## Table of density, lattice parameter c and volume per atom for crystals of space group R3 that contain oxygen

All 13 crystals of space group R3 that contain oxygen in the table were run through UPET with PET-MAD-S 1.6 to obtain their density, lattice parameter c and volume per atom.

| crystal | density (g/cm³) | c (Å) | volume per atom (Å³) |
|---|---|---|---|
| MgTi2ZnO6 | 4.56 | 13.8913 | 10.26 |
| ScTiBi2O6 | 7.79 | 13.9235 | 12.93 |
| Li2VBiO6 | 5.61 | 14.0366 | 10.94 |
| MgCdSiGeO6 | 5.52 | 14.1978 | 10.03 |
| MgHfZnSnO6 | 7.07 | 14.2526 | 11.34 |
| MgCdGe2O6 | 5.99 | 14.2576 | 10.47 |
| Y3AlO6 | 5.10 | 14.3185 | 12.68 |
| MgCdSn2O6 | 6.47 | 14.4240 | 12.07 |
| Cd2WGeO6 | 7.50 | 14.5119 | 12.78 |
| ScIn3O6 | 6.46 | 14.5266 | 12.48 |
| MgCdPb2O6 | 8.21 | 14.6120 | 13.09 |
| MgCdW2O6 | 8.86 | 15.9980 | 11.26 |
| Ta3MoO6 | 10.79 | 16.7789 | 11.31 |

On the whole, lattice parameter c and density rise together. Where the lattice parameter c is larger, the density is mostly higher too. An exception is Y3AlO6 against ScTiBi2O6. Its lattice parameter c is larger (14.3185 Å against 13.9235 Å), yet its density is lower (5.10 g/cm³ against 7.79 g/cm³). Although MgTi2ZnO6 and ScTiBi2O6 hardly differ in lattice parameter c (13.8913 Å versus 13.9235 Å), their density values, 4.56 g/cm³ and 7.79 g/cm³, are clearly different.